# Table of electron affinity, ionisation energy and minimum direct gap for films that contain sulfur

Here are 13 films that contain sulfur with their electron affinity, ionisation energy and minimum direct gap. The values come from HSE06@PBE calculations run in GPAW. These runs start from structures that LDA had already relaxed.

```
crystal         crystal structure    film  electron affinity (eV)  ionisation energy (eV)  minimum direct gap (eV)
Mg3ZnS4(110)               P4/mmm  12.7 Å                    3.51                    5.87                     2.67
MgSnSeS(11-20)                R3m   7.8 Å                    3.11                    5.03                     1.97
Zn2GeS4(101)                I-42m  14.0 Å                    3.31                    6.99                     3.68
Mg2SeS(11-20)                 R3m  18.2 Å                    2.95                    6.85                     3.90
MgS(10-10)                 P6_3mc  10.3 Å                    3.19                    6.80                     3.68
Cd2SeS(100)                Pmn2_1   8.3 Å                    3.89                    6.52                     2.63
K2S(111)             antifluorite  12.5 Å                    0.91                    4.00                     3.20
Zn3SeS2(100)                 Imm2   7.6 Å                    3.08                    6.64                     3.57
Pb2SeS(11-20)                 R3m   8.4 Å                    3.28                    4.94                     1.69
GeSnS2(010)                    Cm   3.9 Å                    3.59                    5.30                     1.97
Zn4SeS3(11-20)               P3m1   7.6 Å                    3.02                    6.76                     3.74
Ag3AuS2(0001)                 R32   5.5 Å                    4.43                    5.90                     1.69
Na2S(110)            antifluorite  15.8 Å                    2.02                    5.36                     3.44
```

The ionisation energy runs from 4.00 eV for K2S(111) up to 6.99 eV for Zn2GeS4(101). Ionisation energy and minimum direct gap tend to move together here. The crystals with a higher ionisation energy mostly show a larger minimum direct gap. This does not hold for Ag3AuS2(0001) and K2S(111), though: the ionisation energy of Ag3AuS2(0001) is higher (5.90 eV compared with 4.00 eV), yet its minimum direct gap is smaller than that of K2S(111) (1.69 eV compared with 3.20 eV). Splitting the table: 4 crystals contain zinc, and their mean ionisation energy is 6.56 eV, against 5.63 eV for the remaining ones. Mg3ZnS4(110) and Ag3AuS2(0001) have nearly the same ionisation energy (5.87 eV and 5.90 eV) but clearly different values of minimum direct gap: 2.67 eV and 1.69 eV.